### Density, mean nearest-neighbour distance and formation energy for a set of crystals that contain gold

This table lists the density, mean nearest-neighbour distance and formation energy of 15 crystals that contain gold, which I calculated with PBEsol in VASP 6.6.1. Note on the mean atomic mass: it is derived from the formula, not from the calculations.

| crystal | structure | mean atomic mass (u) | density (g/cm³) | mean nearest-neighbour distance (Å) | formation energy (eV/atom) |
|---|---|---|---|---|---|
| CaAuSb | half-Heusler | 119.60 | 7.91 | 2.9034 | -0.8293 |
| CoAuO2 | R-3m | 71.98 | 11.10 | 1.9500 | -0.8128 |
| Ca4InAuN2 | Amm2 | 62.51 | 5.09 | 2.4680 | -0.7886 |
| YZnAu | I4mm | 117.09 | 9.84 | 2.8842 | -0.5472 |
| MgAuP | P4/nmm | 84.08 | 7.94 | 2.5944 | -0.2642 |
| Al5AgAu6 | P3m1 | 118.72 | 11.88 | 2.6649 | -0.1485 |
| Cu5Au3Sn8 | P-3m1 | 116.14 | 9.74 | 2.6359 | -0.1341 |
| AgAu4PdSn2 | R3m | 154.95 | 14.26 | 2.8138 | -0.1281 |
| In2Ag7Au5Sn2 | I-42m | 137.94 | 12.70 | 2.9214 | -0.0885 |
| In3Au2Pd | P3m1 | 140.80 | 11.15 | 2.7408 | -0.0851 |
| InAu9Sn2 | P2 | 177.08 | 16.06 | 2.8555 | -0.0743 |
| In3Ag12Au | Pmmm | 114.74 | 10.91 | 2.8830 | -0.0561 |
| InAu4Ge | R3 | 162.55 | 14.61 | 2.7578 | -0.0108 |
| AuSb3 | P4/mmm | 140.56 | 8.84 | 2.7640 | 0.0826 |
| Co3Au3Sn2 | Amm2 | 125.64 | 12.92 | 2.5942 | 0.1620 |

Of all the crystals here, InAu9Sn2 has the highest density (16.06 g/cm³) and Ca4InAuN2 the lowest density (5.09 g/cm³). Most crystals with a higher mean atomic mass also come out with a higher density. This does not hold for CaAuSb and CoAuO2: CaAuSb has the higher mean atomic mass of the two, 119.60 u against 71.98 u, and still the lower density, 7.91 g/cm³ against 11.10 g/cm³. Its atoms taking up more room (25.12 Å³ per atom against 10.77 Å³ for CoAuO2) is what makes CaAuSb the less dense crystal, even with its heavier atoms. Density is simply the mean atomic mass divided by the volume per atom. I split the table into the 5 crystals that contain tin and the others. The mean density is 13.14 g/cm³ for the first group and 9.93 g/cm³ for the second.